The table lists volume per atom and density for 12 crystals of space group P4/mmm that contain nickel, calculated with SevenNet-0 in SevenNet 0.13.0. Unlike the other quantities, the mean atomic mass requires no calculation of the crystal. It is fixed by the formula.

| crystal | volume per atom (Å³) | density (g/cm³) | mean atomic mass (u) |
|---|---|---|---|
| La2Al8Ni | 20.217 | 4.1 | 50.22 |
| Zn2NiPd | 13.426 | 9.1 | 73.97 |
| Al2NiRh | 12.950 | 6.9 | 53.89 |
| NiRh | 12.760 | 10.5 | 80.80 |
| Al4Ni3Rh | 12.449 | 6.5 | 48.36 |
| MnAl2Ni | 12.280 | 5.7 | 41.90 |
| Al5CoNi4 | 11.943 | 6.0 | 42.86 |
| FeNi2Ge | 11.674 | 8.7 | 61.47 |
| MnFe3Ni12 | 11.102 | 8.7 | 57.92 |
| LaYNi2O6 | 11.077 | 6.6 | 44.12 |
| Ni6SiGe | 11.009 | 8.5 | 56.61 |
| AlNi6Si | 10.980 | 7.7 | 50.90 |

On the whole, density follows mean atomic mass. Entries with a higher mean atomic mass mostly show a higher density. La2Al8Ni and Al5CoNi4 deviate from this tendency. La2Al8Ni has the higher mean atomic mass of the two (50.22 u against 42.86 u), yet its density is lower than that of Al5CoNi4 (4.1 g/cm³ against 6.0 g/cm³). Density is mean atomic mass divided by volume per atom. For La2Al8Ni the volume per atom is 20.217 Å³, for Al5CoNi4 it is 11.943 Å³. The larger volume makes La2Al8Ni the less dense of the two, even with its heavier atoms. A close match in mean atomic mass between La2Al8Ni and AlNi6Si (50.22 u, 50.90 u) is accompanied by a clear difference in density (4.1 g/cm³, 7.7 g/cm³).